## The Poisson's ratios of crystals that contain palladium

Here we compare 12 crystals that contain palladium by their Poisson's ratios. The values are not measured but calculated, with rVV10 in the unnamed plane-wave code. The column for mean atomic mass is included for comparison. It is fixed by the formula rather than obtained from the calculations.

```
crystal     structure  mean atomic mass (u)  Poisson's ratio
PdSeS          P2_1/c                 72.48           0.2995
PdS2             Pbca                 56.85           0.2909
PdSe2            Pbca                 88.12           0.4083
PdTe2            Pa-3                120.54           0.3558
PdSe2            Pa-3                 88.12           0.4038
PdPtSe4O10        P-1                 48.59           0.2302
HfPdTe4          P2/m                132.55           0.3411
ZrPdS4           P2/m                 54.31           0.2849
PdSe2O5          C2/c                 43.04           0.2299
PdPtTe4O10        P-1                 60.74           0.2480
Pd2SiGeS6          Cm                 50.59           0.3114
HfPdS4           P2/m                 68.86           0.2772
```

No crystal in the table exceeds PdSe2 (Pbca) in Poisson's ratio, which reaches 0.4083 there, and none falls below PdSe2O5, at 0.2299. On the whole, the mean atomic mass is higher where the Poisson's ratio is higher, though the tendency is not without exceptions.

Compare Pd2SiGeS6 with HfPdS4. The Poisson's ratio of Pd2SiGeS6 is 0.3114, that of HfPdS4 0.2772, and yet the mean atomic mass of Pd2SiGeS6 (50.59 u) is lower than that of HfPdS4 (68.86 u). If we separate the 3 crystals that contain oxygen from the rest, we find a mean Poisson's ratio of 0.2360 for them and of 0.3303 for the others.